# Calculated Debye temperature and Young's modulus of crystals that contain tellurium

The following table summarizes the Debye temperature and Young's modulus calculated for 14 crystals that contain tellurium, where every calculation used PBEsol in Quantum ESPRESSO.

| crystal | elastic Debye temperature (K) | Young's modulus (GPa) |
|---|---|---|
| ZrRuTe (half-Heusler) | 339.1 | 176.3 |
| Zn2TeS (R3m) | 268.6 | 71.6 |
| La2PTe (P4/mmm) | 268.1 | 97.5 |
| Be3CdTe4 (P-43m) | 260.2 | 72.7 |
| ZnTe (P6_422) | 240.6 | 73.9 |
| Sn4TeSe2S (Pmmm) | 227.8 | 67.1 |
| InTe (Immm) | 208.5 | 66.3 |
| Zn3HgTe4 (P-43m) | 193.9 | 54.3 |
| Cd4TeS3 (P3m1) | 192.6 | 42.0 |
| Cd3TeS2 (P3m1) | 188.1 | 41.5 |
| BeCd3Te4 (P-43m) | 186.9 | 47.2 |
| MgCdTe2 (Cm) | 164.9 | 33.1 |
| Mg3HgTe4 (P-43m) | 163.4 | 32.5 |
| MgHgTe2 (P-4m2) | 150.8 | 33.8 |

Across the table, the Debye temperature generally follows the Young's modulus: where the Young's modulus is higher, the Debye temperature is usually higher too. For ZnTe and Zn2TeS the tendency does not hold. With 73.9 GPa, the Young's modulus of ZnTe is higher than the 71.6 GPa of Zn2TeS, yet its Debye temperature, 240.6 K, is lower than 268.6 K.